Films with (11-20) faces and their electron affinity and minimum direct gap

Listed here are 15 films with (11-20) faces with their electron affinity and minimum direct gap. The values come from calculations with r2SCAN+D4, run in VASP. All structures were first relaxed with PBE.

```
crystal,crystal structure,film,electron affinity (eV),minimum direct gap (eV)
GaInSb2(11-20),P3m1,4.5 Å,3.725,1.5
HgCdSe2(11-20),P3m1,4.4 Å,3.934,2.0
Li2Ga2TeSe3(11-20),–,"8 Å, Te at the surface",4.349,1.6
Ga2InSb2As(11-20),P3m1,6.6 Å,4.457,0.8
Mg3ZnO4(11-20),P3m1,6.6 Å,2.891,2.8
Si3C(11-20),P3m1,3.4 Å,4.478,0.3
Al8BiSbAs4P2(11-20),–,"8 Å, Bi at the surface",4.069,1.5
Al4SbAs2P(11-20),–,"8 Å, Sb at the surface",4.188,1.5
GaInAsP(11-20),P3m1,4.1 Å,3.632,2.2
LiCl(11-20),wurtzite,5.9 Å,1.186,6.6
MgCd2Te3(11-20),P3m1,4.7 Å,3.221,2.6
Ga3Sb2As(11-20),P3m1,4.3 Å,3.873,1.6
Cd2SeS(11-20),P3m1,8.6 Å,4.189,2.1
Cd5Se2S3(11-20),R-3m,4.0 Å,4.207,1.4
LiGaSe2(11-20),–,"8 Å, Se at the surface",4.324,1.7
```

A larger electron affinity goes, on the whole, with a smaller minimum direct gap. Against the trend, Cd2SeS(11-20) combines a larger electron affinity than GaInSb2(11-20) (4.189 eV versus 3.725 eV) with a larger minimum direct gap (2.1 eV versus 1.5 eV). The 3 crystals that contain lithium have a mean minimum direct gap of 3.3 eV. The others average 1.7 eV.